Table of density and band gap for crystals of space group C2/m that contain nitrogen

The following table gives calculated density and band gap for 8 crystals of space group C2/m that contain nitrogen. The calculations used LDA as implemented in GPAW.

| crystal | density (g/cm³) | band gap (eV) |
|---|---|---|
| WMo3N2 | 11.91 | 0.00 |
| TaMo3N2 | 11.68 | 0.00 |
| HfTiN2 | 10.32 | 0.00 |
| ScGa2In3N6 | 7.71 | 1.35 |
| ZrTiN2 | 6.69 | 0.00 |
| Y3ScGa2N6 | 6.25 | 0.78 |
| Sc2InN3 | 6.05 | 0.78 |
| Ca2MgC3N6 | 2.49 | 3.53 |

In most pairs of crystals, the one whose density is higher has the smaller band gap. One departure from the trend concerns ScGa2In3N6 and Y3ScGa2N6. The density is 7.71 g/cm³ for ScGa2In3N6 and 6.25 g/cm³ for Y3ScGa2N6, while the band gap is 1.35 eV and 0.78 eV respectively, so the band gap of ScGa2In3N6 is larger. Of all entries, the highest density belongs to WMo3N2 (11.91 g/cm³) and the lowest density to Ca2MgC3N6 (2.49 g/cm³).

LDA typically underestimates band gaps relative to measurement. LDA generally yields slightly compressed volumes, and the densities it gives are accordingly somewhat overestimated.